Crystals that contain zirconium: density, formation energy, net spin moment per atom and mean nearest-neighbour distance

The table lists the density, formation energy, net spin moment per atom and mean nearest-neighbour distance of 6 crystals that contain zirconium, calculated with PBE+D3(BJ) in the unnamed plane-wave code.

```
crystal,structure,density (g/cm³),formation energy (eV/atom),net moment per atom (μB),mean nearest-neighbour distance (Å)
ZrVS4,P2/m,4.0,-1.2510,0.166,2.41
ZrVS4,P-3m1,3.9,-1.2448,0.170,2.46
ZrHf2VS8,P-3m1,5.1,-1.4579,0.085,2.50
Zr3VSe7S,P3m1,5.6,-1.1844,0.093,2.62
ZrHf2VSe8,P-3m1,6.8,-1.1326,0.091,2.63
ZrHf2VTe8,P-3m1,7.7,-0.6877,0.108,2.83
```

The density generally follows the mean nearest-neighbour distance. A larger mean nearest-neighbour distance usually comes with a higher density, though not in every case. ZrVS4 (P-3m1) and ZrVS4 (P2/m) go against this tendency. The mean nearest-neighbour distance of ZrVS4 (P-3m1) is larger (2.46 Å against 2.41 Å), while its density is lower: 3.9 g/cm³ against 4.0 g/cm³. The series ZrHf2VS8 5.1 g/cm³, ZrHf2VSe8 6.8 g/cm³, ZrHf2VTe8 7.7 g/cm³ differs only in one element, taken from successive rows of the same group. The density rises with each step.